**Formation energy, net spin moment per atom and density across crystals of space group Immm**

Each row holds one of 6 crystals of space group Immm, with its formation energy, net spin moment per atom and density as calculated by PBEsol in VASP.

| crystal | formation energy (eV/atom) | net moment per atom (μB) | density (g/cm³) |
|---|---|---|---|
| Ni4Rh | 0.04 | 0.7 | 10.1 |
| NbVRu2O8 | -1.86 | 0.1 | 6.3 |
| NbCr2N3 | -0.80 | 0.7 | 7.2 |
| V3MoO8 | -2.35 | 0.3 | 5.2 |
| CrGe2S3 | -0.29 | 0.7 | 4.6 |
| LiCo2CuO8 | -0.65 | 0.4 | 4.8 |

The table's highest density belongs to Ni4Rh (10.1 g/cm³), its lowest to CrGe2S3 (4.6 g/cm³). Across these crystals, the net spin moment per atom and the density do not relate in any obvious pattern. For the 3 crystals that contain oxygen, the density averages 5.4 g/cm³, compared with 7.3 g/cm³ for the rest.